Calculated volume per atom and formation energy of crystals that contain niobium

For this exercise we computed the volume per atom and formation energy of 10 crystals that contain niobium with PET-OMat-S, using UPET 0.3.1, and collected the results in the following table. The mean atomic mass in the table is not a result of the calculations, since it follows directly from the chemical formula.

| crystal | structure | mean atomic mass (u) | volume per atom (Å³) | formation energy (eV/atom) |
|---|---|---|---|---|
| TiNb2Al8 | C2/m | 40.9 | 16.19 | -0.35 |
| Ta2NbGe3 | P-3m1 | 112.1 | 18.31 | 0.04 |
| NbCrN2 | Pmm2 | 43.2 | 9.62 | -0.75 |
| NbSn2B | R3m | 85.3 | 19.42 | 0.21 |
| Nb2Si2Ge3C | Fmm2 | 59.0 | 17.75 | 0.26 |
| HfNb2VC4 | R3m | 57.9 | 11.08 | -0.60 |
| ScNbRu2Si2 | Pmn2_1 | 66.0 | 15.52 | -0.76 |
| Nb2CN | Imma | 53.0 | 11.32 | -0.76 |
| Nb2V3Mo3 | Pmm2 | 78.3 | 15.52 | -0.04 |
| Ta8Nb2C5 | C2/m | 112.9 | 14.01 | -0.61 |

The volume per atom is largest for NbSn2B, at 19.42 Å³, and smallest for NbCrN2, at 9.62 Å³. If you plot the volume per atom against the formation energy, most points follow a rising trend, so a higher formation energy usually means a larger volume per atom. Not every pair follows the trend. Compare HfNb2VC4 and ScNbRu2Si2: the formation energy is -0.60 eV/atom for HfNb2VC4 and -0.76 eV/atom for ScNbRu2Si2, while the volume per atom is 11.08 Å³ and 15.52 Å³, so here the volume per atom is smaller for the crystal whose formation energy is higher. In formation energy, NbCrN2 and ScNbRu2Si2 hardly differ (-0.75 eV/atom against -0.76 eV/atom). In volume per atom, however, they do: 9.62 Å³ for NbCrN2, 15.52 Å³ for ScNbRu2Si2.